Surface energy and mean nearest-neighbour distance of films that contain titanium

We ran PET-OMat-S calculations in UPET on 11 films that contain titanium, and what you see in the table are the resulting surface energy and mean nearest-neighbour distance.

| crystal | crystal structure | film | surface energy (J/m²) | mean nearest-neighbour distance (Å) |
|---|---|---|---|---|
| TiTaAl4(010) | Amm2 | 3.9 Å | 1.75 | 2.720 |
| TiW4(100) | C2/m | 12.8 Å | 3.35 | 2.639 |
| TiAl3NiPt(010) | Amm2 | 5.8 Å | 1.57 | 2.604 |
| TiAl4Cu(100) | P4/nmm | 4.0 Å | 1.01 | 2.534 |
| TiTa2Si2(100) | P4/mbm | 6.6 Å | 2.61 | 2.533 |
| TiVNiGe(100) | Pmn2_1 | 8.4 Å | 1.69 | 2.458 |
| ZrTiS4(010) | P2_1/m | 3.7 Å | 0.20 | 2.322 |
| HfTiNbN3(110) | I4mm | 8.7 Å | 1.08 | 2.135 |
| Ti2N(001) | I4_1/amd | 8.8 Å | 1.85 | 2.061 |
| HfTi2N3(10-10) | P-3m1 | 10.6 Å | 2.43 | 2.058 |
| ZrTi2N3(10-10) | P-3m1 | 10.7 Å | 2.39 | 2.056 |

If you try to match surface energy against mean nearest-neighbour distance, nothing systematic comes out here. For surface energy, the two ends are TiW4(100) at 3.35 J/m² and ZrTiS4(010) at 0.20 J/m².